For 17 crystals that contain oxygen, we calculated the exciton binding energies with HSE06+BSE in VASP 6.6.1, and the results are collected below. Structures were not relaxed in these runs but taken from a prior relaxation with r2SCAN. The mean atomic mass is not a calculated result. It follows directly from the chemical formula.

| crystal | mean atomic mass (u) | binding energy of the lowest direct exciton (eV) |
|---|---|---|
| LiO (P6_3/mmc) | 11.47 | 2.556 |
| LiAlO2 (P4_12_12) | 16.48 | 0.871 |
| MgO2 (Pa-3) | 18.77 | 3.962 |
| Al2O3 (Cmc2_1) | 20.39 | 0.948 |
| Mg6ZnO7 (I4/mmm) | 23.09 | 0.632 |
| CaMgO2 (Pmmn) | 24.10 | 0.665 |
| Mg3Zn2O5 (Immm) | 28.37 | 0.501 |
| Y2Si2O7 (C2/m) | 31.45 | 0.802 |
| Sc2Ge2O7 (C2/m) | 31.56 | 0.882 |
| HfSi3O8 (C2/m) | 32.56 | 0.656 |
| SnSiO4 (P312) | 35.13 | 0.988 |
| Nb2MoO8 (Cmm2) | 37.25 | 0.604 |
| SrO2 (Cmcm) | 39.87 | 2.716 |
| Zr2GeSnO8 (I-4) | 41.81 | 0.576 |
| SrPtTeO6 (P312) | 56.25 | 1.923 |
| BaO2 (Pa-3) | 56.44 | 2.119 |
| TaInO4 (P2/c) | 59.96 | 0.551 |

Of all the entries, MgO2 comes out with the largest exciton binding energy (3.962 eV) and Mg3Zn2O5 with the smallest exciton binding energy (0.501 eV). We see no consistent pattern between the exciton binding energy and the mean atomic mass among these entries.